Distance to the site's neighbours, change in volume per atom and maximum atomic spin moment across nitrogen-doped crystals

The table lists 10 nitrogen-doped crystals with their distance to the site's neighbours, change in volume per atom and maximum atomic spin moment. All values come from PBEsol calculations run in VASP.

```
crystal    crystal structure                                                                defect  mean distance to neighbours (Å)  change in volume (%)  max. spin moment of an atom (μB)
LiAlO2                  R-3m  N-doped, −0.75% biaxial strain in the (0001) plane, cell of 28 atoms                             2.02                  -0.3                              0.47
HfZn2O4               spinel                                             N-doped, cell of 28 atoms                             2.04                   0.1                              0.34
AlInO3                   R32                                             N-doped, cell of 40 atoms                             2.05                   0.5                              0.46
Ca6PtO8                Fm-3m                                             N-doped, cell of 60 atoms                             2.36                   0.5                              0.32
Al2O3                   R-3c                                             N-doped, cell of 40 atoms                             1.95                   0.6                              0.51
BaSnO3                I4/mcm                                             N-doped, cell of 30 atoms                             2.08                   0.7                              0.51
Sc2O3                  P-3m1                                             N-doped, cell of 30 atoms                             2.14                   0.8                              0.43
TiO2                  P6_222                                             N-doped, cell of 27 atoms                             1.89                   0.8                              0.52
Ba2HfTiO6               P4mm                                             N-doped, cell of 30 atoms                             2.13                   1.0                              0.47
HfSi3O8                   C2                                             N-doped, cell of 24 atoms                             1.71                   1.3                              0.52
```

- N-doped Ca6PtO8 has the largest distance to the site's neighbours here, 2.36 Å. N-doped HfSi3O8 has the smallest, 1.71 Å.
- The distance to the site's neighbours and the maximum atomic spin moment tend to go opposite ways. A larger distance to the site's neighbours usually comes with a smaller maximum atomic spin moment. There can be exceptions.
- N-doped Ba2HfTiO6 and N-doped HfZn2O4 break the pattern. The distance to the site's neighbours of N-doped Ba2HfTiO6 is larger: 2.13 Å against 2.04 Å. But its maximum atomic spin moment is larger: 0.47 μB against 0.34 μB.
- N-doped HfZn2O4 and N-doped AlInO3 almost match in distance to the site's neighbours: 2.04 Å against 2.05 Å. In maximum atomic spin moment they differ clearly: 0.34 μB against 0.46 μB.